# Crystals that contain oxygen: minimum direct gaps

Below are the minimum direct gaps of 13 crystals that contain oxygen. The values are results of r2SCAN-L calculations carried out with VASP. The crystal structures had been relaxed with r2SCAN before these calculations. The mean atomic mass is not a result of the calculations. It follows directly from the chemical formula.

```
crystal           minimum direct gap (eV)  mean atomic mass (u)
SrPbO3 (I4/mcm)                     0.341                    69
YCu3Au2O6 (C2/m)                    0.748                    64
NiPbO2 (Cmcm)                       0.813                    74
GaInCdO4 (R3m)                      0.926                    52
InGaZnO4 (R3m)                      1.436                    45
GeSnO4 (I4_1md)                     1.514                    43
YCu3Bi2O6 (C2/m)                    1.763                    66
TiSnO4 (I4_1md)                     1.894                    38
ZnSnO3 (R-3)                        1.905                    46
MgGaInO4 (R3m)                      2.530                    39
HfSnO4 (I4_1md)                     2.640                    60
ZnGeO3 (R-3)                        2.913                    37
TiZnO3 (R-3)                        3.191                    32
```

For most crystals in the table, a larger minimum direct gap corresponds to a lower mean atomic mass. This does not hold for HfSnO4 and GeSnO4: HfSnO4 has the larger minimum direct gap of the two, 2.640 eV compared with 1.514 eV, while its mean atomic mass of 60 u is higher than the 43 u of GeSnO4. YCu3Bi2O6 and GaInCdO4 also deviate from the trend: YCu3Bi2O6 has the larger minimum direct gap (1.763 eV against 0.926 eV), but its mean atomic mass is higher (66 u against 52 u). The 4 crystals that contain zinc have a mean minimum direct gap of 2.361 eV. For the others, the mean is 1.463 eV. The minimum direct gap is largest for TiZnO3 (3.191 eV) and smallest for SrPbO3 (0.341 eV).